### Computed density and mean nearest-neighbour distance of crystals of space group Pm

For 12 crystals of space group Pm, the table gives the density and mean nearest-neighbour distance as calculated with PBEsol. The calculations were run in VASP 6.6.1. Unlike the other columns, the mean atomic mass was not calculated but taken from the formula.

```json
[
  {"crystal": "TiNb2WO8", "mean atomic mass (u)": 45.5, "density (g/cm³)": 6.74, "mean nearest-neighbour distance (Å)": 1.980},
  {"crystal": "ZrTi2NiSi4", "mean atomic mass (u)": 44.7, "density (g/cm³)": 4.93, "mean nearest-neighbour distance (Å)": 2.415},
  {"crystal": "Mg3Zn5S8", "mean atomic mass (u)": 41.0, "density (g/cm³)": 3.33, "mean nearest-neighbour distance (Å)": 2.343},
  {"crystal": "Al3GaInAs2P3", "mean atomic mass (u)": 50.8, "density (g/cm³)": 3.79, "mean nearest-neighbour distance (Å)": 2.409},
  {"crystal": "YAl2Ga4InN8", "mean atomic mass (u)": 40.5, "density (g/cm³)": 5.45, "mean nearest-neighbour distance (Å)": 1.944},
  {"crystal": "Pt2TeSeS2", "mean atomic mass (u)": 110.1, "density (g/cm³)": 9.43, "mean nearest-neighbour distance (Å)": 2.478},
  {"crystal": "Pt3RuSi2Ge2", "mean atomic mass (u)": 111.0, "density (g/cm³)": 12.18, "mean nearest-neighbour distance (Å)": 2.444},
  {"crystal": "Al2Cu2S3O", "mean atomic mass (u)": 36.7, "density (g/cm³)": 4.08, "mean nearest-neighbour distance (Å)": 2.087},
  {"crystal": "AlGa2BN4", "mean atomic mass (u)": 29.2, "density (g/cm³)": 5.01, "mean nearest-neighbour distance (Å)": 1.742},
  {"crystal": "TaNb3O10", "mean atomic mass (u)": 44.3, "density (g/cm³)": 4.26, "mean nearest-neighbour distance (Å)": 1.852},
  {"crystal": "Ge3PbTe4", "mean atomic mass (u)": 116.9, "density (g/cm³)": 6.85, "mean nearest-neighbour distance (Å)": 2.862},
  {"crystal": "Ga3In2Sb3N8", "mean atomic mass (u)": 57.3, "density (g/cm³)": 6.41, "mean nearest-neighbour distance (Å)": 2.005}
]
```

The lowest density belongs to Mg3Zn5S8, at 3.33 g/cm³. The highest belongs to Pt3RuSi2Ge2, at 12.18 g/cm³. Looking down the columns, the crystals with the higher density usually also have the higher mean atomic mass.

This does not hold for YAl2Ga4InN8 and Al3GaInAs2P3. Although YAl2Ga4InN8 has a higher density, 5.45 g/cm³ against 3.79 g/cm³, its mean atomic mass of 40.5 u is lower than the 50.8 u of Al3GaInAs2P3. It might seem that Al3GaInAs2P3, with the heavier atoms, should be denser than YAl2Ga4InN8. It is less dense, though, because its atoms take up more room, at 22.276 Å³ per atom compared with 12.360 Å³. AlGa2BN4 and Mg3Zn5S8 go against the tendency as well: AlGa2BN4 has the higher density (5.01 g/cm³ against 3.33 g/cm³), yet its mean atomic mass of 29.2 u is lower than the 41.0 u of Mg3Zn5S8. The volume per atom explains why Mg3Zn5S8 comes out less dense than AlGa2BN4 despite its heavier atoms. Each atom in Mg3Zn5S8 has 20.454 Å³, while in AlGa2BN4 it has 9.669 Å³. With densities of 6.74 g/cm³ and 6.85 g/cm³, TiNb2WO8 and Ge3PbTe4 hardly differ in this respect. In mean atomic mass, though, they are clearly apart: 45.5 u for TiNb2WO8 and 116.9 u for Ge3PbTe4.